Crystals of space group R-3m that contain nitrogen: mean nearest-neighbour distance and formation energy

Calculated values of mean nearest-neighbour distance and formation energy for 9 crystals of space group R-3m that contain nitrogen are collected in the table. The calculations used PET-OMAD-S in UPET.

| crystal | mean nearest-neighbour distance (Å) | formation energy (eV/atom) |
|---|---|---|
| Sc6InN7 | 2.24 | -1.7666 |
| Hf5C2N3 | 2.26 | -1.6361 |
| HfNbN2 | 2.21 | -1.5707 |
| Zr2Nb3N5 | 2.21 | -1.4943 |
| HfTa3N4 | 2.19 | -1.2988 |
| ScAl2InN4 | 2.12 | -1.0796 |
| Sc2GaIn2N5 | 2.23 | -0.7731 |
| NbAuN2 | 2.04 | -0.4528 |
| SnN3 | 1.67 | 0.6998 |

Crystals with a higher formation energy mostly have a smaller mean nearest-neighbour distance, though not without exceptions. Sc2GaIn2N5 runs against this: its formation energy is higher than that of HfTa3N4 (-0.7731 eV/atom against -1.2988 eV/atom), yet its mean nearest-neighbour distance, 2.23 Å, is larger than the 2.19 Å of HfTa3N4. With 2.26 Å, Hf5C2N3 has the largest mean nearest-neighbour distance in the table, while SnN3 has the smallest, 1.67 Å.